Mean nearest-neighbour distance, Young's modulus and longitudinal speed of sound for a set of crystals that contain lithium

The table lists the mean nearest-neighbour distance, Young's modulus and longitudinal speed of sound of 13 crystals that contain lithium, calculated with rigid-ion Morse in LAMMPS 22 Jul 2025. The column for mean atomic mass is derived from the formula, not from the calculations.

```
crystal         structure  mean nearest-neighbour distance (Å)  Young's modulus (GPa)  mean atomic mass (u)  longitudinal speed of sound (km/s)
Li4SiO4              Cmcm                                1.780                    118                 13.32                                 8.6
Li8SiGeO8            Amm2                                1.809                    114                 15.79                                 7.9
Li8TiGeO8            Amm2                                1.860                    108                 16.89                                 7.6
Li8SnO6            P6_3cm                                1.946                     60                 18.01                                 6.6
CaLi2SiO4          P3_121                                1.787                     94                 18.25                                 7.3
Li4SiGeO6              Cm                                1.742                     90                 18.71                                 6.3
Li2Al2Si3GeO12         P1                                1.671                    165                 20.84                                 8.1
LiScO2              P-6m2                                2.068                    140                 20.97                                 8.8
Li4SnO4              Cmcm                                1.956                     98                 23.39                                 6.3
Li2ZrSiO5          P4/nmm                                1.825                    242                 23.69                                 9.2
Li2CoGeO4            P2/m                                1.964                    177                 26.18                                 6.8
LiAlCo2O4            C2/m                                1.969                    250                 26.97                                 7.8
Li2Sn2O5             Ccc2                                1.912                     30                 36.81                                 4.0
```

The Young's modulus is highest for LiAlCo2O4 and lowest for Li2Sn2O5. In most cases, the crystals with the higher longitudinal speed of sound also have the higher Young's modulus. Li8SiGeO8 and Li2CoGeO4 run against this tendency. Li8SiGeO8 has the higher longitudinal speed of sound of the two (7.9 km/s against 6.8 km/s), yet its Young's modulus is lower (114 GPa against 177 GPa). Separating the 3 crystals that contain tin from the rest gives mean Young's modulus values of 63 GPa and 150 GPa, respectively. Despite a similar longitudinal speed of sound, 7.9 km/s for Li8SiGeO8 and 7.8 km/s for LiAlCo2O4, the two crystals differ clearly in Young's modulus: 114 GPa against 250 GPa.